This file holds gap between filled and empty levels, defect formation energy and maximum atomic spin moment for 10 fluorine interstitials in crystals that contain oxygen. The values come from PBE calculations run in Quantum ESPRESSO.

```
crystal     crystal structure                            defect  gap between filled and empty levels (eV)  defect formation energy (eV)  max. spin moment of an atom (μB)
LuScSi2O7                  C2  F interstitial, cell of 34 atoms                                      0.00                          -0.1                             0.114
Al2O3                    C2/m  F interstitial, cell of 31 atoms                                      0.00                           1.2                             0.215
LuY3O6                     R3  F interstitial, cell of 31 atoms                                      0.00                          -0.8                             0.125
Li16Nb2N8O                R-3  F interstitial, cell of 28 atoms                                      0.00                          -2.2                             0.116
SiGeO4                 C222_1  F interstitial, cell of 25 atoms                                      0.25                           0.5                             0.190
HfTiO4                P-42_1m  F interstitial, cell of 25 atoms                                      1.01                          -0.1                             0.396
GeO2                 P4_2/mnm  F interstitial, cell of 25 atoms                                      1.23                           3.2                             0.553
LaAlO3                 I4/mcm  F interstitial, cell of 41 atoms                                      1.24                           1.6                             0.420
SiO2                 P4_2/mnm  F interstitial, cell of 25 atoms                                      1.27                           5.3                             0.499
AlInO3                    R32  F interstitial, cell of 41 atoms                                      1.30                           0.9                             0.595
```

In most cases, the gap between filled and empty levels is larger where the maximum atomic spin moment is larger. This is a tendency, not a rule. The trend does not hold for the F interstitial in Al2O3 and the F interstitial in SiGeO4. Maximum atomic spin moment: 0.215 μB for the F interstitial in Al2O3, 0.190 μB for the F interstitial in SiGeO4. Gap between filled and empty levels: 0.00 eV for the F interstitial in Al2O3, 0.25 eV for the F interstitial in SiGeO4. So the F interstitial in Al2O3 has the larger maximum atomic spin moment, but its gap between filled and empty levels is smaller.